We calculated effective hole mass, band gap and lattice parameter a for 6 crystals of space group P-3m1 that contain iodine with r2SCAN, using GPAW 26.7.0. The table gives the results.

```
crystal	hole mass (mₑ)	band gap (eV)	a (Å)
Y3C2I	0.498	0.636	3.7373
Sc3C2I	0.396	0.645	3.5058
KAgI2	0.889	2.861	4.5687
Na2AgI3	0.959	3.130	4.4954
CsNaI2	1.048	4.159	4.8548
CsKI2	1.217	4.399	5.1127
```

Where the lattice parameter a is larger, the effective hole mass is mostly larger as well. An exception: the lattice parameter a of KAgI2 is larger than that of Na2AgI3 (4.5687 Å against 4.4954 Å), whereas its effective hole mass is smaller (0.889 mₑ against 0.959 mₑ). The largest lattice parameter a is found for CsKI2 and the smallest lattice parameter a for Sc3C2I, at 5.1127 Å and 3.5058 Å.